Each row is one of 13 crystals that contain oxygen, and the columns give its formation energy, Poisson's ratio and elastic constant C13 as calculated with MACE-MPA-0 using MACE 0.3.16. Keep in mind that such calculations cannot show whether every one of these crystals can be made, and some are known only on paper.

```
crystal     structure  formation energy (eV/atom)  Poisson's ratio  C13 (GPa)
LaLuScAlO6         R3                     -3.4362            0.281       59.0
Al3GaO6            R3                     -2.8720            0.261      117.7
NaHf2BiO6          R3                     -2.8493            0.260       68.0
GdTiSO2        P4/mmm                     -2.5187            0.359       64.0
NbAlPb2O6      P4/mmm                     -2.2328            0.268      113.7
Mg3SeO6           R-3                     -2.0874            0.263       80.5
ScGaBi2O6         R-3                     -2.0608            0.255       31.6
Zn2AlInO5    P6_3/mmc                     -2.0437            0.350      111.7
CaTiTeO2       P4/mmm                     -1.9630            0.334        8.3
CsCa4AsO3       P-6m2                     -1.9550            0.313       14.8
CaSeO4         P6_222                     -1.8218            0.290       36.8
GeO2           P3_221                     -1.7903            0.239       26.8
TlBO3            R-3c                     -1.7052            0.332       72.2
```

The highest Poisson's ratio in the table belongs to GdTiSO2 (0.359), the lowest to GeO2 (0.239). The formation energy does not follow the Poisson's ratio in any clear way here.